A comparison of defect formation energy and density of states near the Fermi level among nitrogen interstitials

For 19 nitrogen interstitials, the defect formation energy and density of states near the Fermi level were calculated with PBE using Quantum ESPRESSO, and the results are collected in the following table.

```
crystal	crystal structure	defect	defect formation energy (eV)	DOS within 0.4 eV of the Fermi level (states/eV per atom)
Ru	fcc	N interstitial, cell of 28 atoms	0.6	1.02
Zr2Al	I4/mcm	N interstitial, cell of 25 atoms	-2.8	0.96
CuPt	R-3m	N interstitial, cell of 33 atoms	3.1	0.52
ScPt3	Cu3Au type	N interstitial, cell of 33 atoms	2.1	0.50
Nb2InC	P6_3/mmc	N interstitial, cell of 33 atoms	1.3	0.49
TiIr2RuO8	Cmm2	N interstitial, cell of 25 atoms	3.9	0.46
FeSi2	P4/mmm	N interstitial, cell of 25 atoms	1.4	0.39
ZnAl6	R-3m	N interstitial, cell of 29 atoms	-0.8	0.35
TiRu	CsCl type	N interstitial, cell of 33 atoms	0.1	0.34
NbC	rock salt	N interstitial, cell of 33 atoms	3.7	0.34
Cu2Sb	P4/nmm	N interstitial, cell of 25 atoms	2.7	0.33
TaNbC2	R-3m	N interstitial, cell of 33 atoms	3.9	0.31
ZrHfN2	P4/mmm	N interstitial, cell of 33 atoms	3.0	0.30
Ti2Ta3NbC6	Pm	N interstitial, cell of 25 atoms	3.9	0.30
TaC	rock salt	N interstitial, cell of 33 atoms	4.1	0.29
ZnAg3	Cmmm	N interstitial, cell of 33 atoms	2.2	0.27
Nb3CN2	P-6m2	N interstitial, cell of 25 atoms	2.4	0.24
SrAl2Si2	P-3m1	N interstitial, cell of 46 atoms	-0.1	0.18
Ta5NbN6	Cm	N interstitial, cell of 25 atoms	1.0	0.10
```

The two ends of the range in defect formation energy are marked by the N interstitial in TaC, with 4.1 eV, and by the N interstitial in Zr2Al, with -2.8 eV. The density of states near the Fermi level and the defect formation energy do not appear to be related in any consistent way for these crystals. Taking the 3 crystals that contain aluminium as one group, their mean defect formation energy comes to -1.2 eV, against 2.5 eV for all other crystals in the table.